# Isotopically pure lattice thermal conductivity at 300 K and elastic constant C44 calculated for crystals that contain arsenic

Using UPET, we computed the isotopically pure lattice thermal conductivity at 300 K and elastic constant C44 of 7 crystals that contain arsenic at the PET-MAD-S 1.6 level. The results are listed in the table.

| crystal | structure | lattice thermal conductivity at 300 K, single isotopes (W/(m K)) | C44 (GPa) |
|---|---|---|---|
| GaInSbAs | P3m1 | 10 | 23.24 |
| Al3GaInAs5 | R3m | 24 | 32.25 |
| AlInAs2 | R3m | 24 | 27.69 |
| In6SbAs3P2 | P3m1 | 11 | 21.61 |
| InAs | zinc blende | 24 | 32.46 |
| GaAlAs2 | P3m1 | 32 | 32.46 |
| Ga4SbAs3 | P-43m | 26 | 48.67 |

In general, the elastic constant C44 increases with the isotopically pure lattice thermal conductivity at 300 K, so that a higher isotopically pure lattice thermal conductivity at 300 K mostly goes along with a higher elastic constant C44. Comparing In6SbAs3P2 and GaInSbAs shows a deviation from this behaviour, since In6SbAs3P2 combines a higher isotopically pure lattice thermal conductivity at 300 K (11 W/(m K) against 10 W/(m K)) with an elastic constant C44 that is lower (21.61 GPa against 23.24 GPa). Averaged over the 3 crystals that contain antimony, the isotopically pure lattice thermal conductivity at 300 K is 16 W/(m K), against 26 W/(m K) for the others.